## Films that contain gallium: band gap and electron affinity

Below are band gap and electron affinity of 11 films that contain gallium. All values were calculated with optB88-vdW in SIESTA 5.4.2. Atomic positions and cells were first relaxed with PBE.

| crystal | crystal structure | film | band gap (eV) | electron affinity (eV) |
|---|---|---|---|---|
| AlGa2As2N(010) | Imm2 | 7.7 Å | 0.2 | 4.3 |
| Ga2SbAs(11-20) | R3m | 6.4 Å | 0.2 | 4.6 |
| BaGa2As2(010) | P2_1/c | 20.2 Å | 0.7 | 3.6 |
| LiGaSe2(11-20) | R3m | 10.1 Å | 1.0 | 4.7 |
| AlGa2As3(010) | Imm2 | 12.2 Å | 1.1 | 4.1 |
| GaN(10-10) | wurtzite | 8.4 Å | 1.5 | 4.3 |
| AlGa2SbAs2(11-20) | P3m1 | 4.2 Å | 1.6 | 3.7 |
| GaInAs2(11-20) | P3m1 | 4.2 Å | 1.8 | 3.7 |
| BaLaGaO4(100) | I4mm | 9.9 Å | 2.0 | 2.4 |
| Al2Ga3P5(11-20) | R3m | 3.9 Å | 2.1 | 3.7 |
| NaGaSe2(101) | I4/mcm | 4.9 Å | 2.1 | 2.4 |

Crystals with a larger band gap mostly have a smaller electron affinity. The trend fails for GaN(10-10) against BaGa2As2(010). Band gap: 1.5 eV and 0.7 eV. Electron affinity: 4.3 eV and 3.6 eV. So GaN(10-10) has the larger band gap, yet its electron affinity is larger.